The table lists maximum atomic spin moment and maximum gap near the Fermi level for 6 point defects in crystals that contain nitrogen, calculated with optB86b-vdW in VASP. The geometries were taken from an earlier relaxation with PBE.

| crystal | crystal structure | defect | max. spin moment of an atom (μB) | max. gap near the Fermi level (eV) |
|---|---|---|---|---|
| Si3Ge3N8 | P-6 | C-doped, cell of 28 atoms | 0.36 | 2.03 |
| Al2InN3 | Cmc2_1 | 16.7% C | 0.28 | 1.50 |
| Si2GeN4 | P2_1/m | 12.5% C | 0.34 | 2.07 |
| Ge3N4 | I-43d | F interstitial, cell of 29 atoms | 0.09 | 1.26 |
| SiGe5N8 | Pm | Ge vacancy (site 4 of 5), cell of 41 atoms | 0.67 | 1.73 |
| ScIn2N3 | Cmc2_1 | In vacancy (site 1 of 2), cell of 23 atoms | 0.52 | 0.46 |

Knowing the maximum atomic spin moment of a crystal in this table tells little about its maximum gap near the Fermi level.